## Table of density, maximum zone-centre phonon frequency without LO shift, formation energy and mean nearest-neighbour distance for crystals that contain sodium

We calculate the density, maximum zone-centre phonon frequency without LO shift, formation energy and mean nearest-neighbour distance of 17 crystals that contain sodium. We use SevenNet-0 and run the calculations in SevenNet. The table below shows the results.

| crystal | structure | density (g/cm³) | max. phonon at Γ, no LO shift (cm⁻¹) | formation energy (eV/atom) | mean nearest-neighbour distance (Å) |
|---|---|---|---|---|---|
| NaH6SeO6F | R3 | 2.7 | 3223.6 | −1.132 | 1.19 |
| RbNaH2O2 | Pm | 2.3 | 3774.5 | −1.306 | 1.51 |
| Na2CuSi2O6 | P2_1/c | 2.9 | 988.1 | −2.156 | 1.78 |
| RbNaBeF4 | P6_3 | 2.7 | 823.1 | −3.008 | 1.85 |
| NaLiNb2O6 | R32 | 4.4 | 860.9 | −2.445 | 2.05 |
| CsNaTa2O6 | Amm2 | 7.5 | 817.1 | −2.547 | 2.10 |
| NaIF2 | R-3m | 3.5 | 401.2 | −1.701 | 2.11 |
| KNaTa2O6 | Amm2 | 6.7 | 825.6 | −2.688 | 2.16 |
| NaLaSn2O6 | I-42m | 6.2 | 727.8 | −2.120 | 2.17 |
| Na5Pb2O6 | P-31m | 5.0 | 450.8 | −1.178 | 2.19 |
| BaNaHfNbO6 | F-43m | 6.3 | 824.8 | −2.925 | 2.21 |
| Na5LiF6 | P-3m1 | 2.7 | 446.1 | −2.724 | 2.29 |
| NaPt3C | P6/mmm | 13.7 | 483.1 | 0.041 | 2.31 |
| NaAlPt3 | P6/mmm | 12.1 | 386.4 | −0.625 | 2.64 |
| NaAuCl2 | P4/mmm | 5.5 | 268.7 | −0.941 | 2.65 |
| NaInO | half-Heusler | 4.5 | 167.1 | −0.632 | 2.65 |
| Na3BrCl2 | P-6m2 | 2.5 | 209.2 | −1.766 | 2.89 |

Crystals with a larger mean nearest-neighbour distance mostly have a lower maximum zone-centre phonon frequency without LO shift. An exception is BaNaHfNbO6 against NaIF2: BaNaHfNbO6 has the larger mean nearest-neighbour distance of the two (2.21 Å against 2.11 Å), yet its maximum zone-centre phonon frequency without LO shift of 824.8 cm⁻¹ is higher than that of NaIF2 (401.2 cm⁻¹). The maximum zone-centre phonon frequency without LO shift ranges from 167.1 cm⁻¹ for NaInO to 3774.5 cm⁻¹ for RbNaH2O2.